### Point defects in crystals that contain sulfur: maximum atomic spin moment and maximum gap near the Fermi level

What follows is a table of 8 point defects in crystals that contain sulfur. The maximum atomic spin moment and maximum gap near the Fermi level in it were calculated at the WC level with SIESTA. Before these calculations, the structures had been relaxed with a different method, PBEsol.

<table>
<tr><th>crystal</th><th>crystal structure</th><th>defect</th><th>max. spin moment of an atom (μB)</th><th>max. gap near the Fermi level (eV)</th></tr>
<tr><td>Cd5SeS4</td><td>Cm</td><td>Mn-doped, cell of 30 atoms</td><td>4.3</td><td>0.68</td></tr>
<tr><td>CrAuS2</td><td>R-3m</td><td>Cr-on-Au antisite, cell of 32 atoms</td><td>4.1</td><td>0.23</td></tr>
<tr><td>MnS</td><td>R-3m</td><td>Ag-doped, cell of 28 atoms</td><td>4.1</td><td>0.51</td></tr>
<tr><td>NaCrS2</td><td>R-3m</td><td>Cl-doped, −3% biaxial strain in the (0001) plane, cell of 28 atoms</td><td>2.9</td><td>0.65</td></tr>
<tr><td>LiAlS2</td><td>P3m1</td><td>Al vacancy, cell of 35 atoms</td><td>0.5</td><td>1.41</td></tr>
<tr><td>In2SeS</td><td>–</td><td>As-doped, sheet, cell of 32 atoms</td><td>0.4</td><td>1.23</td></tr>
<tr><td>Sr2GeS4</td><td>P2_1/m</td><td>Lu-doped, cell of 28 atoms</td><td>0.2</td><td>1.06</td></tr>
<tr><td>K2S</td><td>antifluorite</td><td>K vacancy, cell of 23 atoms</td><td>0.2</td><td>2.61</td></tr>
</table>

As a rough rule, crystals with a larger maximum atomic spin moment here tend to have a smaller maximum gap near the Fermi level, though not in every case. For the Al vacancy in LiAlS2 and Lu-doped Sr2GeS4, the maximum atomic spin moment is 0.5 μB and 0.2 μB, and the maximum gap near the Fermi level is 1.41 eV and 1.06 eV. Here the crystal with the larger maximum atomic spin moment has the larger maximum gap near the Fermi level, against the tendency. In this set, the K vacancy in K2S has the largest maximum gap near the Fermi level, 2.61 eV, and the Cr-on-Au antisite in CrAuS2 the smallest, 0.23 eV.